## Formation energies of crystals of space group Cm that contain molybdenum, calculated values

The table lists the formation energies of 19 crystals of space group Cm that contain molybdenum, calculated with r2SCAN in GPAW 26.7.0. The mean atomic mass is not a calculated result but follows directly from the chemical formula.

| crystal | formation energy (eV/atom) | mean atomic mass (u) |
|---|---|---|
| NbW4Mo2 | -0.0405 | 145.74 |
| ScHfVW2Mo | -0.0327 | 123.00 |
| WMoSbAsP2 | -0.1404 | 89.74 |
| TiNb2Mo5 | -0.1000 | 89.18 |
| W2MoC3 | -0.2286 | 83.28 |
| NbW4MoC6 | -0.2339 | 83.02 |
| W3Mo2N5 | -0.2757 | 81.35 |
| WMoSi2Ge2 | -0.1695 | 80.20 |
| W3MoSi7Ge | -0.2846 | 76.39 |
| Ta2NbWMo2C3N3 | -0.6154 | 75.72 |
| Ta2Nb2WMoC3N3 | -0.7424 | 75.46 |
| WMoAsP3 | -0.4048 | 74.61 |
| WMo2N3 | -0.4095 | 69.63 |
| VAlMoGe3 | -0.1400 | 65.29 |
| Zr2WMoN4 | -0.9764 | 64.78 |
| WMo7N8 | -0.4880 | 60.47 |
| W3MoO12 | -2.2592 | 52.47 |
| HfMoO5 | -2.6748 | 50.63 |
| Ti4Al3Mo | -0.2841 | 46.05 |

The highest formation energy in the set belongs to ScHfVW2Mo, at -0.0327 eV/atom, while HfMoO5 has the lowest formation energy, at -2.6748 eV/atom. Where the mean atomic mass is higher, the formation energy is usually higher too. The trend does not hold for Ta2Nb2WMoC3N3 and Ti4Al3Mo. Although the mean atomic mass of Ta2Nb2WMoC3N3 is higher (75.46 u compared with 46.05 u), its formation energy is lower, at -0.7424 eV/atom against -0.2841 eV/atom. These calculations do not establish that every listed crystal can be made. Some are known only on paper.